For 10 films with (11-20) faces that contain nickel, the following table gives the surface energy and mean nearest-neighbour distance as calculated with EAM in LAMMPS.

| crystal | crystal structure | film | surface energy (J/m²) | mean nearest-neighbour distance (Å) |
|---|---|---|---|---|
| FeNi(11-20) | WC type | 7.4 Å | 1.825 | 2.4337 |
| FeCoNi(11-20) | P3m1 | 3.8 Å | 2.055 | 2.4448 |
| Ni(11-20) | hcp | 7.3 Å | 2.030 | 2.4560 |
| CoNiPd(11-20) | P3m1 | 6.6 Å | 1.870 | 2.4897 |
| Al3Ni(11-20) | R-3m | 4.2 Å | 1.370 | 2.5687 |
| Ni4PdPt2(11-20) | R3m | 5.3 Å | 2.092 | 2.4970 |
| Al3Ni2(11-20) | P-3m1 | 6.0 Å | 1.597 | 2.4201 |
| Ni2Pd(11-20) | P-3m1 | 3.9 Å | 1.858 | 2.4803 |
| Ni6Pt(11-20) | R-3m | 6.4 Å | 2.162 | 2.4730 |
| FeCo2Ni4(11-20) | R-3m | 4.9 Å | 2.074 | 2.4642 |

We find no clear connection between the surface energy and the mean nearest-neighbour distance of these crystals. Ni6Pt(11-20) has the highest surface energy in the table, 2.162 J/m², and Al3Ni(11-20) has the lowest, 1.370 J/m².